### Maximum shift of a host atom and outward shift of the neighbours of point defects in crystals that contain lithium: calculated values

This table contains 10 point defects in crystals that contain lithium. Their maximum shift of a host atom and outward shift of the neighbours were computed in VASP 6.6.1 with PBEsol.

```
crystal     crystal structure                                                                defect  max. shift of a host atom (Å)  mean outward shift of neighbours (Å)
LiNbO3                    R3c                                          Nb vacancy, cell of 39 atoms                            0.6                                  0.31
Li3Mg3Ag2                Amm2                            Mg vacancy (site 2 of 2), cell of 31 atoms                            0.5                                 −0.10
LiZnP            half-Heusler                                           P vacancy, cell of 23 atoms                            0.4                                 −0.09
Li4ZnRh2Pb                R3m                     Zn-on-Li antisite (site 4 of 4), cell of 32 atoms                            0.2                                 −0.01
LiInO                  P4/mmm  O vacancy, −1.5% biaxial strain in the (001) plane, cell of 23 atoms                            0.2                                  0.15
Li3Sb                P6_3/mmc                                   Li-on-Sb antisite, cell of 24 atoms                            0.2                                  0.09
Li2AlFeO4              Pmn2_1                                   Fe-on-Al antisite, cell of 32 atoms                            0.1                                  0.11
NaLiTaNbO6                 R3                                          Na vacancy, cell of 39 atoms                            0.1                                  0.06
Li2CdAu               Heusler                                   Cd-on-Au antisite, cell of 32 atoms                            0.1                                  0.06
LiMgPtSn                F-43m                                   Mg-on-Sn antisite, cell of 32 atoms                            0.0                                  0.01
```

No clear relation between the maximum shift of a host atom and the outward shift of the neighbours is seen in this table. The largest outward shift of the neighbours in the table is found for the Nb vacancy in LiNbO3 (0.31 Å), the smallest for the Mg vacancy in Li3Mg3Ag2 (−0.10 Å). A mean outward shift of the neighbours of 0.16 Å is found for the 4 crystals that contain oxygen, compared with −0.01 Å for the rest.